## Band gap and mean nearest-neighbour distance of crystals that contain gallium

Using VASP 6.6.1 at the PBEsol level, we obtain the band gap and mean nearest-neighbour distance for 15 crystals that contain gallium. The table below summarizes them.

<table>
<tr><th>crystal</th><th>structure</th><th>band gap (eV)</th><th>mean nearest-neighbour distance (Å)</th></tr>
<tr><td>Al5Ga3</td><td>C2/m</td><td>0.00</td><td>2.77</td></tr>
<tr><td>GaInAs2</td><td>Imma</td><td>0.00</td><td>2.70</td></tr>
<tr><td>GaRu</td><td>Pnma</td><td>0.00</td><td>2.50</td></tr>
<tr><td>Ga2Cu</td><td>antifluorite</td><td>0.00</td><td>2.49</td></tr>
<tr><td>Nb3Cr3Ga2</td><td>R32</td><td>0.00</td><td>2.49</td></tr>
<tr><td>Al4Ga2Sb5N</td><td>P3m1</td><td>0.00</td><td>2.48</td></tr>
<tr><td>Al5GaAs6</td><td>Pm</td><td>1.33</td><td>2.46</td></tr>
<tr><td>Ga2InSbAsP</td><td>Cm</td><td>0.16</td><td>2.45</td></tr>
<tr><td>Ga5As3P2</td><td>R3m</td><td>0.83</td><td>2.40</td></tr>
<tr><td>ZnBeGaCuS4</td><td>I-4</td><td>1.97</td><td>2.18</td></tr>
<tr><td>Y3GaN4</td><td>Pm</td><td>1.15</td><td>2.12</td></tr>
<tr><td>AlGa3SbPN2</td><td>Pm</td><td>0.00</td><td>2.07</td></tr>
<tr><td>GaAuO3</td><td>C2/c</td><td>1.25</td><td>1.98</td></tr>
<tr><td>Sc3Al3Ga2N8</td><td>P3m1</td><td>2.75</td><td>1.95</td></tr>
<tr><td>SrCaGa2H2F8</td><td>I4/mmm</td><td>4.53</td><td>1.93</td></tr>
</table>

The band gap and the mean nearest-neighbour distance largely run against each other: where the band gap is larger, the mean nearest-neighbour distance is usually smaller. One exception concerns Al5GaAs6 and AlGa3SbPN2: Al5GaAs6 has the larger band gap, 1.33 eV compared with 0.00 eV, but its mean nearest-neighbour distance, 2.46 Å, is larger than the 2.07 Å of AlGa3SbPN2. PBEsol usually underestimates band gaps compared with measurement.